Computed gap between filled and empty levels, defect formation energy and maximum shift of a host atom for a set of point defects in crystals that contain silicon

The table below lists the gap between filled and empty levels, defect formation energy and maximum shift of a host atom of 6 point defects in crystals that contain silicon. All values were calculated with r2SCAN in the unnamed plane-wave code.

| crystal | crystal structure | defect | gap between filled and empty levels (eV) | defect formation energy (eV) | max. shift of a host atom (Å) |
|---|---|---|---|---|---|
| Si3GeO8 | P2/m | Si-on-Ge antisite, cell of 48 atoms | 4.984 | -3.326 | 0.08 |
| K6Si2O7 | P2_1/c | H interstitial, cell of 31 atoms | 0.485 | 2.218 | 0.22 |
| Si4SnC5 | P3m1 | Si-on-Sn antisite, cell of 40 atoms | 1.337 | -3.262 | 0.24 |
| SiGe3O8 | P2/m | Si-on-Ge antisite (site 2 of 2), cell of 48 atoms | 3.219 | -3.051 | 0.08 |
| TiFe4Si3 | P4/mmm | Si vacancy (site 3 of 3), cell of 31 atoms | 0.000 | 3.038 | 0.07 |
| MgZnSiO4 | Imma | O interstitial, cell of 29 atoms | 3.808 | 1.668 | 1.12 |

The two ends of the defect formation energy column are the Si vacancy in TiFe4Si3, whose value of 3.038 eV is the highest, and the Si-on-Ge antisite in Si3GeO8, whose value of -3.326 eV is the lowest. As a general tendency, the defect formation energy and the gap between filled and empty levels move in opposite directions: crystals whose defect formation energy is higher usually have a smaller gap between filled and empty levels. This does not hold for the O interstitial in MgZnSiO4 and the Si-on-Sn antisite in Si4SnC5. Although the O interstitial in MgZnSiO4 has the higher defect formation energy of the two (1.668 eV against -3.262 eV), its gap between filled and empty levels is larger, at 3.808 eV against 1.337 eV. A similar defect formation energy does not mean a similar gap between filled and empty levels here. The defect formation energy is -3.326 eV for the Si-on-Ge antisite in Si3GeO8 and -3.262 eV for the Si-on-Sn antisite in Si4SnC5, while the gap between filled and empty levels is 4.984 eV and 1.337 eV. The defects are neutral, and their energies are for atoms exchanged with the pure elements.